Calculated maximum shift of a host atom and outward shift of the neighbours of point defects in crystals that contain selenium

Listed here are 14 point defects in crystals that contain selenium with their maximum shift of a host atom and outward shift of the neighbours, calculated at the PET-MAD-S 1.6 level using UPET 0.3.1.

```
crystal     crystal structure                                                                 defect  max. shift of a host atom (Å)  mean outward shift of neighbours (Å)
Sn2SeS3                  Ima2                    Sn vacancy (next to 4 S and 2 Se), cell of 23 atoms                          1.080                                 0.280
Zn4Te2SeS               P-42m                                     Te-on-S antisite, cell of 32 atoms                          0.221                                 0.221
CuSe2                    Pa-3                                    Se-on-Cu antisite, cell of 24 atoms                          0.135                                 0.135
MgSe                rock salt                                           Mg vacancy, cell of 31 atoms                          0.070                                 0.070
Ta2PdSe5                    –              Pd-on-Se antisite (next to 3 Ta), sheet, cell of 32 atoms                          0.261                                 0.034
Ti3Se4                 P6_3/m                             Se vacancy (6-fold site), cell of 27 atoms                          0.082                                 0.018
SnPbSeS                   R3m                                     Sn-on-S antisite, cell of 28 atoms                          0.147                                 0.018
PdSe                NiAs type                                           Pd vacancy, cell of 35 atoms                          0.080                                −0.012
WTeSe                       –                             Se-on-Te antisite, sheet, cell of 36 atoms                          0.072                                −0.016
In2TeSe                  R-3m                                    Se-on-Te antisite, cell of 28 atoms                          0.112                                −0.112
SrAgBiSe3              P2_1/m             Se vacancy (next to 1 Ag, 2 Bi and 3 Sr), cell of 23 atoms                          0.680                                −0.129
Cd5Te3Se2                  Cm                             Cd vacancy (site 1 of 5), cell of 29 atoms                          0.269                                −0.154
CdHg3Se4                P-42m  Cd vacancy, −0.5% biaxial strain in the (001) plane, cell of 31 atoms                          0.270                                −0.268
Zn2CdHgSe4               P3m1                   Se vacancy (next to 1 Cd and 3 Hg), cell of 31 atoms                          0.732                                −0.311
```

At 0.280 Å, the outward shift of the neighbours of the Sn vacancy in Sn2SeS3 is the largest in the set. The smallest outward shift of the neighbours belongs to the Se vacancy in Zn2CdHgSe4, with −0.311 Å. Across this set, the outward shift of the neighbours gives no reliable indication of the maximum shift of a host atom. The mean outward shift of the neighbours is −0.244 Å for the 3 crystals that contain cadmium and 0.046 Å for the others.